The table covers 7 crystals that contain oxygen. Each row gives elastic constant C33, minimum direct gap, density and mean nearest-neighbour distance as calculated with PBEsol+D3(BJ), using SIESTA.

| crystal | structure | C33 (GPa) | minimum direct gap (eV) | density (g/cm³) | mean nearest-neighbour distance (Å) |
|---|---|---|---|---|---|
| GeO2 | rutile | 497.6 | 1.1 | 6.1 | 1.8976 |
| Al2O3 | R-3c | 466.5 | 6.1 | 4.0 | 1.8566 |
| LuAl3O6 | R3 | 309.7 | 5.0 | 6.2 | 1.8969 |
| Ca2MgO3 | P-3m1 | 262.3 | 4.5 | 3.5 | 2.2643 |
| ZnSnO3 | R32 | 237.2 | 1.2 | 6.8 | 2.0317 |
| CdSnO3 | R32 | 194.0 | 0.5 | 7.2 | 2.1231 |
| In2O3 | R-3c | 192.2 | 1.1 | 7.2 | 2.1358 |

GeO2 has the highest elastic constant C33 in the table, 497.6 GPa, and In2O3 the lowest, 192.2 GPa. Crystals with a higher elastic constant C33 mostly have a lower density, though not without exception. Against this tendency, GeO2 has a higher elastic constant C33 than Ca2MgO3 (497.6 GPa against 262.3 GPa) and yet a higher density (6.1 g/cm³ against 3.5 g/cm³).